Calculated interlayer binding energy and minimum direct gap for sheets that contain indium

Below are 7 sheets that contain indium. For each one, the table shows the interlayer binding energy and minimum direct gap that come out of our r2SCAN+D3(BJ) calculations in GPAW.

```
crystal,form,binding energy of the two layers (J/m²),minimum direct gap (eV)
InTe,"turned 180°, Te over a hollow",0.2289,1.396
GaInTe2,"turned 180°, Te over In",0.2360,1.353
GaInTeSe,"parallel, Te over In",0.2439,1.513
GaInSe2,"parallel, Se over Ga",0.2485,1.557
In2SeS,"parallel, S over In",0.2502,1.637
GaInS2,"parallel, S over a hollow",0.2522,1.906
GaInSeS,"parallel, Se over In",0.2530,1.732
```

The minimum direct gap runs from 1.353 eV for GaInTe2 up to 1.906 eV for GaInS2. The table shows a clear tendency. Crystals whose minimum direct gap is larger mostly have an interlayer binding energy that is higher too. InTe breaks this: its minimum direct gap is 1.396 eV against 1.353 eV for GaInTe2, so it has the larger minimum direct gap, yet its interlayer binding energy of 0.2289 J/m² is lower than the 0.2360 J/m² of GaInTe2.